Crystals with the rutile structure that contain fluorine: volume per atom, density and lattice parameter c

Calculations with PET-OMAD-S in UPET supply the volume per atom, density and lattice parameter c of the 6 crystals with the rutile structure that contain fluorine shown below. The mean atomic mass is not a result of the calculations. It follows directly from the chemical formula.

```
crystal  volume per atom (Å³)  density (g/cm³)   c (Å)  mean atomic mass (u)
MgF2                    10.98             3.14  3.0626                  20.8
ZnF2                    11.63             4.92  3.1306                  34.5
PdF2                    13.41             5.96  3.4442                  48.1
CdF2                    15.32             5.43  3.5094                  50.1
CaF2                    15.67             2.76  3.5335                  26.0
SnF2                    18.94             4.58  3.7901                  52.2
```

The sequence of the crystals by volume per atom and their sequence by lattice parameter c agree throughout. Of the crystals in the table, SnF2 has the largest lattice parameter c, at 3.7901 Å, and MgF2 the smallest, at 3.0626 Å.